Data set: distance to the site's neighbours and change in volume per atom of point defects in crystals that contain oxygen

The table below collects the distance to the site's neighbours and change in volume per atom for 8 point defects in crystals that contain oxygen. Every value comes from a MACE-MPA-0 calculation carried out in MACE.

| crystal | crystal structure | defect | mean distance to neighbours (Å) | change in volume (%) |
|---|---|---|---|---|
| Bi2SeO2 | I4/mmm | F-doped, cell of 25 atoms | 2.49 | -0.334 |
| SrZrO3 | Pnma | Bi-doped, cell of 40 atoms | 2.27 | 1.704 |
| Zn5CdO6 | P3m1 | N-doped, cell of 36 atoms | 1.94 | -0.259 |
| In2Si2O7 | Fd-3m | Ge-doped, cell of 44 atoms | 1.91 | 1.322 |
| TiSiO4 | P2 | Nb-doped, cell of 36 atoms | 1.87 | 2.337 |
| GaInO3 | C2/m | Ge-doped, cell of 30 atoms | 1.81 | 0.229 |
| Si2GeO6 | C2 | B-doped, cell of 36 atoms | 1.49 | -1.927 |
| CdCO3 | R-3c | 16.7% B | 1.38 | 0.432 |

In this table, the distance to the site's neighbours and the change in volume per atom show no clear relation to each other. Among the crystals listed, the largest change in volume per atom belongs to Nb-doped TiSiO4 (2.337 %) and the smallest change in volume per atom to B-doped Si2GeO6 (-1.927 %).